# Outward shift of the neighbours and maximum shift of a host atom of point defects in crystals that contain aluminium

Listed below are 10 point defects in crystals that contain aluminium with their outward shift of the neighbours and maximum shift of a host atom, all calculated with SevenNet-l3i5 using SevenNet.

```
crystal      crystal structure                                                       defect  mean outward shift of neighbours (Å)  max. shift of a host atom (Å)
Hf2Al4C5                  R-3m          C vacancy (next to 3 Al and 3 Hf), cell of 32 atoms                                   0.2                          0.214
AlGa4As4P                  R3m             P-on-As antisite (site 4 of 4), cell of 30 atoms                                  -0.1                          0.095
MgAlInO4                  Imma                                 In vacancy, cell of 27 atoms                                   0.1                          0.102
Al2Ga3InAs6               P3m1            In-on-Al antisite (site 1 of 2), cell of 36 atoms                                   0.2                          0.169
Sc4Al3InN8                C2/m          N vacancy (next to 4 Al and 2 Sc), cell of 47 atoms                                   0.2                          0.266
EuAl2              cubic Laves                          Al-on-Eu antisite, cell of 24 atoms                                   0.0                          0.110
AlIn3As2P2                 R3m  In-on-As antisite (next to 1 Al and 3 In), cell of 32 atoms                                   0.1                          0.401
AlIn5N6                   P3m1            Al-on-In antisite (site 2 of 5), cell of 36 atoms                                  -0.2                          0.259
InAlSb2                    R3m         Sb vacancy (next to 1 Al and 3 In), cell of 27 atoms                                  -0.5                          0.789
Al5InSb3As3               P3m1            Al-on-Sb antisite (site 3 of 3), cell of 36 atoms                                   0.0                          0.066
```

The Sb vacancy in InAlSb2 has the largest maximum shift of a host atom in the set, 0.789 Å, while the Al-on-Sb antisite in Al5InSb3As3 has the smallest maximum shift of a host atom, 0.066 Å. Sorting by the maximum shift of a host atom gives no clear order in the outward shift of the neighbours.